For 9 point defects in crystals that contain tungsten, I calculated the density of states near the Fermi level, maximum atomic spin moment and distance to the site's neighbours with PBEsol as implemented in VASP 6.6.1. The results are collected in the following table.

```json
[
  {"crystal": "Co4WMo", "crystal structure": "F-43m", "defect": "6.25% Mn", "DOS within 0.4 eV of the Fermi level (states/eV per atom)": 1.521, "max. spin moment of an atom (μB)": 1.3, "mean distance to neighbours (Å)": 2.294},
  {"crystal": "TaCo6W", "crystal structure": "P-6m2", "defect": "5.56% Pt", "DOS within 0.4 eV of the Fermi level (states/eV per atom)": 0.879, "max. spin moment of an atom (μB)": 0.3, "mean distance to neighbours (Å)": 2.577},
  {"crystal": "CoWP", "crystal structure": "Pnma", "defect": "25% V", "DOS within 0.4 eV of the Fermi level (states/eV per atom)": 0.725, "max. spin moment of an atom (μB)": 0.1, "mean distance to neighbours (Å)": 2.718},
  {"crystal": "TaW", "crystal structure": "Cmmm", "defect": "25% Fe", "DOS within 0.4 eV of the Fermi level (states/eV per atom)": 0.695, "max. spin moment of an atom (μB)": 1.1, "mean distance to neighbours (Å)": 2.747},
  {"crystal": "Al5CoW2", "crystal structure": "P4/mmm", "defect": "Ga-doped, cell of 32 atoms", "DOS within 0.4 eV of the Fermi level (states/eV per atom)": 0.488, "max. spin moment of an atom (μB)": 1.3, "mean distance to neighbours (Å)": 2.778},
  {"crystal": "Ba2CoWO6", "crystal structure": "Fm-3m", "defect": "Cr-doped, cell of 40 atoms", "DOS within 0.4 eV of the Fermi level (states/eV per atom)": 0.233, "max. spin moment of an atom (μB)": 2.5, "mean distance to neighbours (Å)": 2.014},
  {"crystal": "Al5CuWMo", "crystal structure": "P4/mmm", "defect": "Mn-doped, cell of 32 atoms", "DOS within 0.4 eV of the Fermi level (states/eV per atom)": 0.216, "max. spin moment of an atom (μB)": 1.6, "mean distance to neighbours (Å)": 2.638},
  {"crystal": "W3MoSi8", "crystal structure": "Cmmm", "defect": "Fe-doped, cell of 36 atoms", "DOS within 0.4 eV of the Fermi level (states/eV per atom)": 0.150, "max. spin moment of an atom (μB)": 1.4, "mean distance to neighbours (Å)": 2.572},
  {"crystal": "TlW6O18", "crystal structure": "P6mm", "defect": "Mn-doped, cell of 25 atoms", "DOS within 0.4 eV of the Fermi level (states/eV per atom)": 0.129, "max. spin moment of an atom (μB)": 1.7, "mean distance to neighbours (Å)": 1.865}
]
```

There is a general tendency for the density of states near the Fermi level to be lower when the maximum atomic spin moment is larger. For Co4WMo with 6.25% Mn and CoWP with 25% V, the trend is reversed: Co4WMo with 6.25% Mn has the larger maximum atomic spin moment of the two (1.3 μB and 0.1 μB), but the density of states near the Fermi level of Co4WMo with 6.25% Mn (1.521 states/eV per atom) is higher than that of CoWP with 25% V (0.725 states/eV per atom). I also find the tendency broken for Cr-doped Ba2CoWO6 and Fe-doped W3MoSi8. Here Cr-doped Ba2CoWO6 has a maximum atomic spin moment of 2.5 μB and Fe-doped W3MoSi8 one of 1.4 μB, so the maximum atomic spin moment of Cr-doped Ba2CoWO6 is larger, but the density of states near the Fermi level of Cr-doped Ba2CoWO6 is higher, at 0.233 states/eV per atom against 0.150 states/eV per atom. Of the crystals in the table, Cr-doped Ba2CoWO6 has the largest maximum atomic spin moment (2.5 μB) and CoWP with 25% V the smallest (0.1 μB).